## Point defects in crystals that contain selenium: change in volume per atom, distance to the site's neighbours and maximum gap near the Fermi level

Here you will find 7 point defects in crystals that contain selenium, each with its change in volume per atom, distance to the site's neighbours and maximum gap near the Fermi level as calculated in the unnamed code at the PBEsol level.

| crystal | crystal structure | defect | change in volume (%) | mean distance to neighbours (Å) | max. gap near the Fermi level (eV) |
|---|---|---|---|---|---|
| ZnCdTeSe | Cm | 8.33% Al | 0.81 | 2.5851 | 0.2 |
| Pb8Te4Se3S | C2/m | 12.5% Bi | -0.34 | 3.1841 | 0.3 |
| Cd5HgSe5S | R3 | Al-doped, cell of 24 atoms | -0.48 | 2.4087 | 0.3 |
| Zn2Cd5Se6S | R3m | 20% Li | -2.37 | 2.5650 | 0.6 |
| MnGa2Se4 | I-4 | Ag-doped, cell of 35 atoms | -0.39 | 2.5828 | 0.6 |
| Mg2CdSe3 | Cc | As-doped, cell of 36 atoms | 0.23 | 2.6010 | 1.3 |
| Mg2SeS | R3m | Cl-doped, cell of 32 atoms | 0.86 | 2.6263 | 2.3 |

The maximum gap near the Fermi level and the distance to the site's neighbours vary largely independently of each other across the table. Cl-doped Mg2SeS has the largest maximum gap near the Fermi level in the table, at 2.3 eV, and ZnCdTeSe with 8.33% Al the smallest, at 0.2 eV.